Results for crystals that contain oxygen: volume per atom and effective hole mass

This entry records volume per atom and effective hole mass of 11 crystals that contain oxygen. The values were calculated with PBEsol, using VASP.

\begin{tabular}{lrrr}
\hline
crystal & structure & volume per atom (Å³) & hole mass (mₑ) \\
\hline
Ge2SnO6 & C2/c & 13.355 & 2.76 \\
Sr6Li2SbAsO12 & R-3 & 13.459 & 2.06 \\
LaYAl2O6 & Fm-3m & 10.349 & 0.78 \\
Mg3Ge2O7 & Cmc2\_1 & 9.563 & 3.92 \\
LiAlO2 & P4\_12\_12 & 10.479 & 2.51 \\
LuNbO4 & P2/c & 11.670 & 1.66 \\
BaTiPb2O6 & P4mm & 14.504 & 1.62 \\
HfSiO4 & C2/c & 18.563 & 2.07 \\
SrTi2PbO6 & I4mm & 12.094 & 0.96 \\
SrWO4 & I4\_1/a & 14.488 & 2.42 \\
BaSrTi2O6 & Fm-3m & 12.255 & 1.13 \\
\hline
\end{tabular}

The largest volume per atom was found for HfSiO4, at 18.563 Å³. The smallest volume per atom was that of Mg3Ge2O7, at 9.563 Å³. In this set, volume per atom and effective hole mass appeared unrelated. A similar volume per atom (10.349 Å³ for LaYAl2O6, 10.479 Å³ for LiAlO2) did not mean a similar effective hole mass, which came out as 0.78 mₑ and 2.51 mₑ.